# Table: longitudinal speed of sound, shear modulus, elastic constant C12 and elastic constant C11 of crystals of four elements

I've put the longitudinal speed of sound, shear modulus, elastic constant C12 and elastic constant C11 of 17 crystals of four elements into the table below. The figures come from SevenNet-l3i5 calculations run in SevenNet 0.13.0.

<table>
<tr><th>crystal</th><th>longitudinal speed of sound (km/s)</th><th>shear modulus (GPa)</th><th>C12 (GPa)</th><th>C11 (GPa)</th></tr>
<tr><td>BaSrIN (R3m)</td><td>3.420</td><td>16.9</td><td>28.3</td><td>58.9</td></tr>
<tr><td>Cd5HgSe3S3 (P3m1)</td><td>3.564</td><td>14.4</td><td>41.9</td><td>69.0</td></tr>
<tr><td>Zn6Te4SeS (P3)</td><td>3.760</td><td>18.8</td><td>39.4</td><td>73.2</td></tr>
<tr><td>Mg2Zn2SeS3 (P3m1)</td><td>5.106</td><td>20.4</td><td>45.2</td><td>85.6</td></tr>
<tr><td>LaTiAl2O6 (P-3m1)</td><td>7.011</td><td>56.3</td><td>112.0</td><td>195.0</td></tr>
<tr><td>Ga2InBiO6 (P-3m1)</td><td>5.657</td><td>56.0</td><td>120.4</td><td>207.4</td></tr>
<tr><td>Li2NbSbO6 (P4/m)</td><td>7.473</td><td>89.8</td><td>112.9</td><td>220.8</td></tr>
<tr><td>Sr3FeWO7 (I4mm)</td><td>5.586</td><td>55.8</td><td>70.6</td><td>222.3</td></tr>
<tr><td>Mg3Zn4CdO8 (R-3m)</td><td>6.397</td><td>55.1</td><td>125.5</td><td>250.6</td></tr>
<tr><td>AlCuIrRu (P4mm)</td><td>5.026</td><td>63.6</td><td>166.7</td><td>261.0</td></tr>
<tr><td>Ba3HfTi2O9 (P-3m1)</td><td>6.536</td><td>96.0</td><td>96.2</td><td>290.1</td></tr>
<tr><td>Ca2TiMnO6 (Fm-3m)</td><td>8.399</td><td>90.0</td><td>107.2</td><td>294.9</td></tr>
<tr><td>Y2ScInN4 (R-3m)</td><td>7.063</td><td>95.4</td><td>117.5</td><td>314.7</td></tr>
<tr><td>Ce2TiAlO6 (P4/mmm)</td><td>6.881</td><td>93.0</td><td>123.7</td><td>316.6</td></tr>
<tr><td>SrHf2CdO6 (Fm-3m)</td><td>5.970</td><td>82.1</td><td>82.8</td><td>333.8</td></tr>
<tr><td>ZrVWC2 (R3m)</td><td>6.093</td><td>94.5</td><td>120.3</td><td>336.0</td></tr>
<tr><td>HfTi2CN2 (P-3m1)</td><td>7.170</td><td>142.6</td><td>143.2</td><td>412.8</td></tr>
</table>

Broadly, the higher the elastic constant C11, the higher the shear modulus, though the rule is not strict. Take SrHf2CdO6 and Ba3HfTi2O9, which do not fit: the elastic constant C11 of SrHf2CdO6 is higher (333.8 GPa, against 290.1 GPa for Ba3HfTi2O9), whilst its shear modulus is lower (82.1 GPa, against 96.0 GPa).